The table below lists the lattice parameter a, elastic constant C12, estimated Vickers hardness and Debye temperature of 11 crystals with the zinc-blende structure, calculated with LAK in VASP 6.6.1.

| crystal | a (Å) | C12 (GPa) | estimated Vickers hardness (GPa) | elastic Debye temperature (K) |
|---|---|---|---|---|
| BN | 3.627 | 164 | 62 | 1958 |
| GaN | 4.552 | 142 | 13 | 566 |
| SiC | 4.367 | 121 | 32 | 1214 |
| SnC | 5.100 | 92 | 14 | 492 |
| BP | 4.554 | 67 | 27 | 1125 |
| AlP | 5.497 | 64 | 9 | 594 |
| BAs | 4.830 | 60 | 21 | 709 |
| GaP | 5.519 | 54 | 8 | 447 |
| GaAs | 5.757 | 45 | 7 | 350 |
| InAs | 6.214 | 40 | 4 | 240 |
| AlSb | 6.267 | 36 | 5 | 306 |

Crystals with a higher elastic constant C12 mostly have a smaller lattice parameter a. Compared with SiC, GaN has the higher elastic constant C12 (142 GPa against 121 GPa), but its lattice parameter a, 4.552 Å, is larger than the 4.367 Å of SiC. Averaged over the 3 crystals that contain arsenic, the elastic constant C12 is 48 GPa, compared with 92 GPa for the rest.